In the table below are the heat capacity at 300 K, band gap and shear modulus of 11 crystals of space group P-43m. These values were not taken from elsewhere but calculated by us with PBEsol in VASP 6.6.1. The mean atomic mass in the table is not a result of the calculations but follows directly from the formula.

| crystal | isobaric heat capacity at 300 K (J/(K·mol of atoms)) | mean atomic mass (u) | band gap (eV) | shear modulus (GPa) |
|---|---|---|---|---|
| GaB3P4 | 17.29 | 28 | 0.3 | 112 |
| Be4Te3S | 20.28 | 56 | 1.7 | 45 |
| Al4SbAs3 | 22.34 | 57 | 0.6 | 36 |
| Be3HgTe4 | 22.12 | 92 | 1.0 | 28 |
| Mg3HgTe4 | 23.76 | 98 | 1.2 | 12 |
| ZnHg3S4 | 23.30 | 99 | 0.0 | 19 |
| Mg4AgAu3Sb4 | 24.66 | 107 | 0.0 | 25 |
| BeCd3Te4 | 23.70 | 107 | 1.2 | 18 |
| SiSn7 | 23.88 | 107 | 0.0 | 24 |
| Lu3YNi4Sb4 | 24.20 | 111 | 0.2 | 66 |
| Y3ScNi4Bi4 | 24.32 | 115 | 0.2 | 56 |

Looking across the table, the heat capacity at 300 K and the mean atomic mass mostly move together, so that a higher heat capacity at 300 K usually comes with a higher mean atomic mass. Against this trend, Mg4AgAu3Sb4 combines a higher heat capacity at 300 K than Lu3YNi4Sb4 (24.66 J/(K·mol of atoms) versus 24.20 J/(K·mol of atoms)) with a mean atomic mass that is lower (107 u versus 111 u). Although the heat capacity at 300 K of Al4SbAs3 (22.34 J/(K·mol of atoms)) is very close to that of Be3HgTe4 (22.12 J/(K·mol of atoms)), the two differ clearly in mean atomic mass, with 57 u against 92 u. Of all the entries, Mg4AgAu3Sb4 shows the highest heat capacity at 300 K, namely 24.66 J/(K·mol of atoms), and GaB3P4 the lowest, namely 17.29 J/(K·mol of atoms). Band gaps calculated with PBEsol are usually smaller than measured ones. Not all of the crystals considered here are necessarily accessible in practice, as calculations of this kind cannot show that, and some exist only on paper.